The density of states near the Fermi level and maximum shift of a host atom of point defects in crystals that contain osmium

The table lists the density of states near the Fermi level and maximum shift of a host atom of 8 point defects in crystals that contain osmium. The values were calculated with PBE in VASP.

```
crystal    crystal structure                                                               defect  DOS within 0.4 eV of the Fermi level (states/eV per atom)  max. shift of a host atom (Å)
MgHfOs2C4               P4mm                                  Hf-on-Mg antisite, cell of 32 atoms                                                       0.40                           0.07
Li2IrOsO6                R-3                                  Ir-on-Os antisite, cell of 40 atoms                                                       0.48                           0.11
OsB2                    Pmmn                                          B vacancy, cell of 23 atoms                                                       0.19                           0.09
Li2PtOsO6                R-3                                         Li vacancy, cell of 39 atoms                                                       0.41                           0.06
CsOs2O6                Fd-3m                                         Os vacancy, cell of 35 atoms                                                       0.48                           0.28
PtOsO4                  Cmmm                                     O interstitial, cell of 25 atoms                                                       0.50                           0.59
HfOs                    R-3m  Hf vacancy, +2% biaxial strain in the (111) plane, cell of 31 atoms                                                       0.34                           0.09
Nb3Os                  Pm-3n                                  Os-on-Nb antisite, cell of 32 atoms                                                       0.69                           0.04
```

These crystals show no clear trend in the density of states near the Fermi level with the maximum shift of a host atom. The table holds 4 crystals that contain oxygen. The mean maximum shift of a host atom is 0.26 Å for these and 0.07 Å for the rest. The maximum shift of a host atom of the O interstitial in PtOsO4 is 0.59 Å. This is the largest value in the table. The maximum shift of a host atom of the Os-on-Nb antisite in Nb3Os is the smallest, at 0.04 Å.